Maximum shift of a host atom and defect formation energy of point defects in crystals that contain sulfur

This table gives calculated maximum shift of a host atom and defect formation energy for 11 point defects in crystals that contain sulfur. The calculations used PET-OMat-S+D3(BJ) and were run in UPET.

| crystal | crystal structure | defect | max. shift of a host atom (Å) | defect formation energy (eV) |
|---|---|---|---|---|
| W3MoSe6S2 | Pm | Mo-on-W antisite (site 2 of 3), cell of 24 atoms | 0.0 | −0.3 |
| WMoS4 | P-6m2 | S vacancy (next to 3 Mo), −3% biaxial strain in the (0001) plane, cell of 23 atoms | 0.0 | 3.1 |
| WSeS | P-3m1 | S vacancy, cell of 23 atoms | 0.0 | 3.8 |
| PtSnSe2S2 | P3m1 | Se-on-Pt antisite, cell of 24 atoms | 0.2 | 1.8 |
| PtSn2S6 | P-3m1 | Sn-on-Pt antisite, cell of 36 atoms | 0.2 | −0.3 |
| ZnCd2Te2S | P3m1 | Te-on-Cd antisite (next to 3 S and 1 Te), cell of 24 atoms | 0.2 | 2.5 |
| TiSnSeS3 | P3m1 | Sn-on-Ti antisite, cell of 24 atoms | 0.2 | 2.8 |
| Al2CS | R3m | Al vacancy (3-fold site), −2% biaxial strain in the (0001) plane, cell of 27 atoms | 0.2 | 6.1 |
| GaInS2 | P-6m2 | Ga-on-In antisite, cell of 32 atoms | 0.2 | −0.3 |
| Zn3Se2S | P3m1 | S vacancy, cell of 23 atoms | 0.8 | 3.8 |
| Ga2TeS2 | I4_1md | Te vacancy, cell of 29 atoms | 1.5 | 2.1 |

Sorting by maximum shift of a host atom leaves the defect formation energy scattered without a visible pattern.